# Computed mean nearest-neighbour distance and density of crystals that contain tantalum

Using VASP with PBE, the mean nearest-neighbour distance and density were calculated for 12 crystals that contain tantalum, and the table below presents them side by side.

```
crystal,structure,mean nearest-neighbour distance (Å),density (g/cm³)
LaTa2AlO8,P2,1.97,7.31
Lu2TaNbO8,P2,1.97,8.34
Ta2NbWO8,P2/m,2.02,8.97
TaNbB2,Amm2,2.15,10.70
Sc2TaNbN4,P3m1,2.21,7.95
TaNb2C3,Immm,2.24,9.80
HfTaAlC,P-6m2,2.40,10.72
Ti2TaNbCo8,R3m,2.46,9.39
Zr2TiTaSi8,Cm,2.55,5.59
K2TaNbSe6,Pmm2,2.66,4.68
Ti2TaNbMo4,P2_1/m,2.72,9.52
HfTa,CsCl type,2.96,14.90
```

The two ends of the table in density are HfTa, with 14.90 g/cm³, and K2TaNbSe6, with 4.68 g/cm³, the former having the highest density and the latter the lowest density. The density does not appear to follow the mean nearest-neighbour distance in any clear way for these crystals.